Listing of band gap and electron affinity for sheets that contain tin

Below are 9 sheets that contain tin with their band gap and electron affinity, each calculated in GPAW using LDA. These calculations use structures relaxed earlier with r2SCAN+rVV10.

```
crystal             form  band gap (eV)  electron affinity (eV)
SnBiSbTe4       2 layers           0.42                   4.649
GeSnBi4Te8  single layer           0.68                   4.281
SnTe        single layer           0.79                   3.604
PtSnSe4         2 layers           0.82                   4.869
SnSe            2 layers           0.84                   3.852
SnPS3           3 layers           1.46                   4.453
SnO         single layer           2.52                   3.138
HfSnO3      single layer           3.41                   2.319
SnPHO3      single layer           4.01                   2.166
```

At the top in electron affinity stands PtSnSe4 with 4.869 eV, at the bottom SnPHO3 with 2.166 eV. Across the table, electron affinities and band gaps mostly move in opposite directions. Exceptions exist, among them SnPS3 and SnTe. The electron affinity of SnPS3 is larger (4.453 eV versus 3.604 eV), while its band gap is larger (1.46 eV versus 0.79 eV). The mean electron affinity is 2.541 eV for the 3 crystals that contain oxygen and 4.285 eV for all others.